This table summarises the volume per atom and formation energy of 10 crystals that contain nitrogen. Each value comes from a SevenNet-0 calculation run in SevenNet.

```
crystal,volume per atom (Å³),formation energy (eV/atom)
Ge3Sn3N8 (R3),13.6,0.15
Cu2NF (P-4m2),11.9,-0.14
ZnGeN2 (P2_1/c),12.3,-0.17
AlGa4PN4 (Imm2),13.3,-0.38
Nb3RuCN2 (I4mm),12.1,-0.43
HfCuN2 (P3m1),12.0,-0.71
Zr3N (P6_322),18.3,-0.99
ScGaN2 (P4/mmm),10.8,-1.03
Y3InN4 (Pm-3m),14.4,-1.26
HfTiN2 (Cm),10.7,-1.80
```

The largest volume per atom in the table belongs to Zr3N, at 18.3 Å³, and the smallest to HfTiN2, at 10.7 Å³. Within this set, knowing the formation energy of a crystal says little about its volume per atom.